For a first look at crystals that contain sulfur, the table shows the densities of states near the Fermi level of 13 of them, as calculated with LDA in VASP 6.6.1. Before these calculations, the crystal structures had been relaxed with a different method, r2SCAN+D3(BJ). The mean atomic mass in the table is not a result of the calculations. It follows directly from the chemical formula.

| crystal | mean atomic mass (u) | DOS within 0.2 eV of the Fermi level (states/eV per atom) |
|---|---|---|
| ZrTeS2 (Pm) | 70.7 | 0.099 |
| HfTiSe2S2 (P2/m) | 74.7 | 0.138 |
| Pt2Se3S (Cm) | 109.9 | 0.156 |
| Nb2PdS6 (C2/m) | 53.8 | 0.163 |
| Nb2PdSe2S4 (C2/m) | 64.3 | 0.181 |
| NbW2S6 (Cm) | 72.5 | 0.333 |
| GaAgSeS (P-6m2) | 72.2 | 0.451 |
| NbMoSeS3 (P3m1) | 60.7 | 0.456 |
| TaS2 (CdI2 type) | 81.7 | 0.527 |
| NbMoS4 (Cm) | 52.8 | 0.537 |
| ReMoS4 (R3m) | 68.4 | 0.644 |
| TaWTe2S2 (Cm) | 114.0 | 0.667 |
| NbS2 (R3m) | 52.3 | 0.931 |

The highest density of states near the Fermi level belongs to NbS2 (0.931 states/eV per atom), and the lowest to ZrTeS2 (0.099 states/eV per atom). Knowing the mean atomic mass of a crystal here does not tell you much about its density of states near the Fermi level. Nb2PdS6 and NbMoS4 have nearly the same mean atomic mass (53.8 u and 52.8 u), but clearly different values of the density of states near the Fermi level: 0.163 states/eV per atom and 0.537 states/eV per atom. Keep in mind that calculations like these don't tell us whether all of these crystals can actually be made. Some of them exist only on paper.